For 10 crystals that contain oxygen, GPAW 26.7.0 calculations at the LDA level give the densities of states near the Fermi level shown below. All crystal structures had first been relaxed with rev-vdW-DF2. Unlike the other columns, mean atomic mass is taken from the formula rather than calculated.

| crystal | DOS within 0.2 eV of the Fermi level (states/eV per atom) | mean atomic mass (u) |
|---|---|---|
| W2O5 (Cmmm) | 0.260 | 63.95 |
| ZnCuSn2O4 (P4mm) | 0.270 | 53.79 |
| TaMoO4 (Pm) | 0.299 | 56.82 |
| Te3CO (Cm) | 0.316 | 82.16 |
| CuSnO2 (P4mm) | 0.364 | 53.56 |
| Ni2Ge2O5 (P-3m1) | 0.734 | 38.07 |
| FeCuO4 (Amm2) | 0.846 | 30.56 |
| NiO (P4/nmm) | 0.869 | 37.35 |
| CuO (wurtzite) | 1.140 | 39.77 |
| FeClO (Pmmn) | 1.234 | 35.76 |

Density of states near the Fermi level ranges from 0.260 states/eV per atom for W2O5 to 1.234 states/eV per atom for FeClO. Crystals with a higher density of states near the Fermi level mostly have a lower mean atomic mass. Te3CO and ZnCuSn2O4 break the pattern. The density of states near the Fermi level of Te3CO is higher (0.316 states/eV per atom against 0.270 states/eV per atom), but its mean atomic mass is higher (82.16 u against 53.79 u).